The table below lists the band gaps of 12 crystals of space group P-4m2, as calculated with revPBE in GPAW. All structures were relaxed beforehand with PBEsol, and these geometries were kept for the present calculations. The column of mean atomic mass is given for reference and follows from the formula alone.

| crystal | mean atomic mass (u) | band gap (eV) |
|---|---|---|
| Mn2FeNi4Pd | 63 | 0.0 |
| Mg3Cu8Pd | 57 | 0.0 |
| Zr3HfO8 | 48 | 4.2 |
| CdZnS2 | 60 | 1.6 |
| ScTaO4 | 48 | 2.6 |
| YTaO4 | 56 | 2.4 |
| In2AsP | 84 | 0.3 |
| LaTaO4 | 64 | 2.1 |
| Al2BiAs | 84 | 0.2 |
| Mg3Au8Pd | 146 | 0.0 |
| Al2BiSb | 96 | 0.7 |
| TaAlO4 | 45 | 3.1 |

A steady decrease of the band gap is observed on going down the group in ScTaO4 2.6 eV, YTaO4 2.4 eV, LaTaO4 2.1 eV. The band gaps roughly run against the mean atomic masses, with the smaller band gaps found mostly among the crystals of higher mean atomic mass.

Compare Al2BiSb and Mn2FeNi4Pd: the mean atomic mass is higher for Al2BiSb (96 u against 63 u), whereas the band gap of Al2BiSb is larger (0.7 eV against 0.0 eV). This does not follow the tendency. A mean band gap of 2.9 eV is obtained for the 5 crystals that contain oxygen, compared with 0.4 eV for the others.